This table holds calculated mean nearest-neighbour distance and surface energy for 10 films that contain calcium. The method is PET-OMat-S, and the program is UPET.

| crystal | crystal structure | film | mean nearest-neighbour distance (Å) | surface energy (J/m²) |
|---|---|---|---|---|
| CaCo2Ge2(101) | I4/mmm | 7.4 Å | 2.390 | 1.335 |
| CaCo2P2(100) | I4/mmm | 3.8 Å | 2.230 | 1.275 |
| CaGaPt(010) | Pnma | 8.8 Å | 2.679 | 0.871 |
| CaMgSi(001) | Pnma | 8.2 Å | 2.764 | 0.801 |
| Ca2Ge(010) | Pnma | 7.2 Å | 2.912 | 0.713 |
| CaC2(001) | I4/mmm | 15.8 Å | 1.689 | 0.650 |
| CaTe(110) | rock salt | 11.1 Å | 3.129 | 0.611 |
| SrCaSi(001) | Pnma | 9.0 Å | 3.031 | 0.540 |
| CaN2(100) | I4/mmm | 5.3 Å | 1.608 | 0.518 |
| CaZn2Sb2(11-20) | P-3m1 | 6.6 Å | 2.775 | 0.427 |

The surface energy does not follow the mean nearest-neighbour distance in any clear way. The mean nearest-neighbour distance of CaMgSi(001) (2.764 Å) is close to that of CaZn2Sb2(11-20) (2.775 Å). Their surface energies, 0.801 J/m² and 0.427 J/m², are not. Surface energy ranges from 0.427 J/m² for CaZn2Sb2(11-20) to 1.335 J/m² for CaCo2Ge2(101).